We calculated the mean nearest-neighbour distance, density of states near the Fermi level and density of 17 crystals of space group P-62m with PBEsol, using the unnamed code. The table collects the results. Unlike the other columns, the mean atomic mass is taken from the formula alone.

| crystal | mean atomic mass (u) | mean nearest-neighbour distance (Å) | DOS within 0.2 eV of the Fermi level (states/eV per atom) | density (g/cm³) |
|---|---|---|---|---|
| NbN | 53.46 | 2.0751 | 0.14 | 7.89 |
| Zn5Au | 87.31 | 2.6962 | 0.17 | 10.14 |
| ZrReSi | 101.84 | 2.5769 | 0.28 | 10.74 |
| Sc3Al3Ga2Ni | 45.99 | 2.6008 | 0.31 | 4.57 |
| HfGaNi | 102.30 | 2.5419 | 0.32 | 11.36 |
| Ni2Ge | 63.34 | 2.3649 | 0.39 | 9.10 |
| ScRhGe | 73.50 | 2.5940 | 0.41 | 7.60 |
| Si | 28.09 | 2.5983 | 0.45 | 3.30 |
| Sn | 118.71 | 3.1955 | 0.57 | 7.50 |
| ZrRuAs | 89.07 | 2.5921 | 0.62 | 9.21 |
| LuInPd | 132.07 | 2.8165 | 0.62 | 10.81 |
| VFeGe | 59.81 | 2.3990 | 0.65 | 7.89 |
| Ti6Si2B | 39.35 | 2.4792 | 0.65 | 4.58 |
| TiCoGe | 59.81 | 2.4376 | 0.80 | 7.49 |
| GaFe6Ge2 | 61.12 | 2.4298 | 0.87 | 8.56 |
| HfMoSi | 100.84 | 2.6064 | 1.03 | 10.38 |
| ZrTi5 | 55.09 | 2.8776 | 1.14 | 5.17 |

The density ranges from 3.30 g/cm³ for Si up to 11.36 g/cm³ for HfGaNi. Crystals with a higher density mostly have a higher mean atomic mass too. Compare Zn5Au and Sn. The density of Zn5Au is higher, 10.14 g/cm³ against 7.50 g/cm³, but its mean atomic mass is lower: 87.31 u against 118.71 u. The atoms of Sn are heavier, yet Sn is the less dense of the two. The reason is volume: each atom takes up 26.27 Å³ in Sn, against 14.30 Å³ in Zn5Au. Density is mean atomic mass over volume per atom, so the extra room outweighs the extra mass. Mean density: 5.75 g/cm³ for the 3 crystals that contain titanium, 8.50 g/cm³ for all others. ScRhGe (density 7.60 g/cm³) and Sn (density 7.50 g/cm³) are nearly level in density. In mean atomic mass they differ clearly, 73.50 u against 118.71 u.